**Maximum shift of a host atom and defect formation energy of gallium interstitials**

This table gives maximum shift of a host atom and defect formation energy for 14 gallium interstitials. Calculations done in VASP at the PBEsol level.

```
crystal,crystal structure,defect,max. shift of a host atom (Å),defect formation energy (eV)
AlGa5P6,Pm,"Ga interstitial, cell of 25 atoms",0.18,3.44
LuGa3,Cu3Au type,"Ga interstitial, cell of 33 atoms",0.49,1.76
AlGaIn2P4,Pmm2,"Ga interstitial, cell of 33 atoms",0.11,2.93
GaAlN2,P3m1,"Ga interstitial, cell of 37 atoms",0.87,9.00
Ga4SeS3,Pm,"Ga interstitial, cell of 33 atoms",0.82,2.04
GaInAs2,P-4m2,"Ga interstitial, cell of 33 atoms",0.10,2.12
Sc5GaN6,Amm2,"Ga interstitial, cell of 25 atoms",0.92,4.12
GaInN2,P3m1,"Ga interstitial, cell of 49 atoms",1.30,4.55
Al2Ga3P4N,R3m,"Ga interstitial, cell of 31 atoms",0.88,0.51
AlGa2P3,Imm2,"Ga interstitial, cell of 31 atoms",0.24,3.34
Al4GaAsP4,Cm,"Ga interstitial, cell of 31 atoms",0.24,3.00
AlGa2InSe6,R3,"Ga interstitial, cell of 31 atoms",1.87,-0.23
Al2GaAs3,I-4m2,"Ga interstitial, cell of 31 atoms",0.16,2.68
Ga2CuAgO4,P-6m2,"Ga interstitial, cell of 33 atoms",1.84,2.55
```

Largest value of defect formation energy is for the Ga interstitial in GaAlN2 (9.00 eV). Smallest is for the Ga interstitial in AlGa2InSe6 (-0.23 eV). In this table, defect formation energy does not track maximum shift of a host atom in any visible way. The defects are neutral. Their energies are for atoms exchanged with the pure elements.